For 8 crystals of space group P-3m1 that contain tellurium, the band gaps were calculated with r2SCAN using GPAW, and the results are gathered in the following table. The calculations start from crystal structures that had already been relaxed with rev-vdW-DF2. The mean atomic mass requires no calculation, since it is fixed by the chemical formula alone.

| crystal | mean atomic mass (u) | band gap (eV) |
|---|---|---|
| VTeSe | 86 | 0.00 |
| Zr2Te3S | 100 | 0.00 |
| Ga4GeTe7 | 104 | 0.00 |
| PdMoTe4 | 119 | 0.00 |
| WMoTe3Se | 124 | 0.49 |
| Lu2Ge2Te5 | 126 | 0.90 |
| GeBi2Sb2Te7 | 136 | 0.36 |
| GeBi4Te7 | 150 | 0.62 |

On the whole, crystals with a larger band gap also tend to have a higher mean atomic mass, although the tendency is not without exceptions. An exception can be seen in WMoTe3Se compared with GeBi2Sb2Te7, since WMoTe3Se has a larger band gap (0.49 eV as opposed to 0.36 eV) but a lower mean atomic mass (124 u as opposed to 136 u). For the 4 crystals that contain germanium, the band gap averages 0.47 eV, whereas for the remaining crystals it averages 0.12 eV.